**Table of outward shift of the neighbours, maximum shift of a host atom and defect formation energy for magnesium vacancies**

This table covers 16 magnesium vacancies. Their outward shift of the neighbours, maximum shift of a host atom and defect formation energy were calculated with PBEsol using the unnamed code.

| crystal | crystal structure | defect | mean outward shift of neighbours (Å) | max. shift of a host atom (Å) | defect formation energy (eV) |
|---|---|---|---|---|---|
| Ba2MgP2 | Ibam | Mg vacancy, cell of 29 atoms | 0.163 | 0.52 | 2.67 |
| MgZn2Te3 | Cm | Mg vacancy (site 1 of 2), cell of 35 atoms | -0.298 | 0.35 | 3.20 |
| MgZnCdO3 | P3m1 | Mg vacancy (site 1 of 2), cell of 35 atoms | 0.338 | 0.35 | 8.05 |
| MgCdTe2 | P3m1 | Mg vacancy, cell of 35 atoms | -0.250 | 0.30 | 3.74 |
| MgZnO2 | R3m | Mg vacancy, cell of 27 atoms | 0.210 | 0.22 | 8.46 |
| MgTa2O6 | Pmn2_1 | Mg vacancy, cell of 35 atoms | 0.134 | 0.20 | 8.11 |
| Mg5ZnO6 | Cm | Mg vacancy (site 5 of 5), cell of 35 atoms | 0.183 | 0.20 | 8.15 |
| MgIn2O4 | spinel | Mg vacancy, cell of 27 atoms | 0.164 | 0.17 | 9.03 |
| LaMgGa | P-62m | Mg vacancy, cell of 26 atoms | -0.011 | 0.14 | 1.54 |
| RbMgF3 | cubic perovskite | Mg vacancy, cell of 39 atoms | 0.129 | 0.13 | 12.61 |
| Mg3ZnO4 | Pm-3m | Mg vacancy, cell of 31 atoms | 0.112 | 0.13 | 7.56 |
| Mg2ZnO3 | P-3m1 | Mg vacancy (site 1 of 3), cell of 47 atoms | 0.113 | 0.11 | 8.31 |
| MgS | P6_3mc | Mg vacancy (site 2 of 4), cell of 47 atoms | 0.055 | 0.09 | 6.24 |
| MgSc | CsCl type | Mg vacancy, cell of 31 atoms | -0.078 | 0.08 | 1.77 |
| LiMg14Zr | Amm2 | Mg vacancy (site 2 of 7), cell of 31 atoms | -0.031 | 0.07 | 0.94 |
| MgAl2Cu | Cmcm | Mg vacancy, cell of 31 atoms | -0.025 | 0.06 | 1.53 |

In most cases, a crystal whose outward shift of the neighbours is larger also has a higher defect formation energy. The Mg vacancy in MgZnCdO3 runs against this tendency: its outward shift of the neighbours of 0.338 Å is larger than that of the Mg vacancy in RbMgF3 (0.129 Å), yet its defect formation energy, 8.05 eV, is lower than the 12.61 eV of the Mg vacancy in RbMgF3. Another exception is formed by the Mg vacancy in Ba2MgP2 and the Mg vacancy in Mg3ZnO4, since the Mg vacancy in Ba2MgP2 combines the larger outward shift of the neighbours (0.163 Å, versus 0.112 Å for the Mg vacancy in Mg3ZnO4) with a defect formation energy that is lower (2.67 eV, versus 7.56 eV). The Mg vacancy in MgZnCdO3 shows the largest outward shift of the neighbours in the table (0.338 Å), while the Mg vacancy in MgZn2Te3 shows the smallest (-0.298 Å). The defects are neutral, and their energies are for atoms exchanged with the pure elements.